Calculated maximum atomic spin moment, formation energy and volume per atom of crystals that contain hafnium

Below are the maximum atomic spin moment, formation energy and volume per atom of 10 crystals that contain hafnium. They were calculated, not measured. The method was PBE, and the program was VASP.

| crystal | max. spin moment of an atom (μB) | formation energy (eV/atom) | volume per atom (Å³) |
|---|---|---|---|
| Hf2TiTaO8 (P2/m) | 0.48 | −3.169 | 12.1 |
| Hf9MnRe3P (P6_3/mmc) | 1.24 | −0.434 | 19.1 |
| HfV2Au4Si4 (Immm) | 0.00 | −0.150 | 16.7 |
| Hf2Mn4Si5 (Ibam) | 1.87 | −0.574 | 13.5 |
| HfFe2 (P6_3/mmc) | 1.81 | −0.332 | 14.1 |
| HfRuSn2O6 (Fm-3m) | 1.38 | −1.669 | 13.2 |
| ZrHfNiSi4 (Cmcm) | 0.00 | −0.639 | 15.7 |
| HfMnSi2 (Immm) | 1.44 | −0.668 | 14.3 |
| HfCo3C4 (P6_3/m) | 0.00 | 0.374 | 9.8 |
| HfMn2Ru9 (R3m) | 2.32 | −0.015 | 14.0 |

The formation energy ranges from −3.169 eV/atom for Hf2TiTaO8 to 0.374 eV/atom for HfCo3C4. A crystal's formation energy gives no clear hint of its volume per atom in this set.